Calculated minimum direct gap and density of crystals of three elements

The table below gives the minimum direct gap and density of 13 crystals of three elements, as calculated with r2SCAN in VASP.

<table>
<tr><th>crystal</th><th>structure</th><th>minimum direct gap (eV)</th><th>density (g/cm³)</th></tr>
<tr><td>Na2SeO4</td><td>Fddd</td><td>4.344</td><td>3.3</td></tr>
<tr><td>GaAl3N4</td><td>Cc</td><td>3.865</td><td>4.0</td></tr>
<tr><td>ZrSnO4</td><td>Pnc2</td><td>3.788</td><td>6.2</td></tr>
<tr><td>MgZnSe2</td><td>P6_3mc</td><td>2.246</td><td>4.2</td></tr>
<tr><td>SiPb2Se4</td><td>P2_1/c</td><td>2.139</td><td>6.0</td></tr>
<tr><td>ZrGe3O8</td><td>P-4m2</td><td>2.109</td><td>5.9</td></tr>
<tr><td>Mg4PI5</td><td>P-62m</td><td>1.994</td><td>3.6</td></tr>
<tr><td>AlTlS2</td><td>P6_3/mmc</td><td>1.787</td><td>5.9</td></tr>
<tr><td>AlInO3</td><td>I4/mcm</td><td>1.349</td><td>6.4</td></tr>
<tr><td>NaCuO2</td><td>Cmcm</td><td>1.148</td><td>3.8</td></tr>
<tr><td>Pb5Se4S</td><td>Immm</td><td>0.672</td><td>7.9</td></tr>
<tr><td>In2TeS</td><td>Ima2</td><td>0.183</td><td>5.4</td></tr>
<tr><td>Si14GePb</td><td>P-42m</td><td>0.168</td><td>3.3</td></tr>
</table>

Averaged over the 3 crystals that contain sulfur, the density amounts to 6.4 g/cm³. For the others, the average is 4.7 g/cm³. No clear relation between the minimum direct gap and the density can be discerned in this table.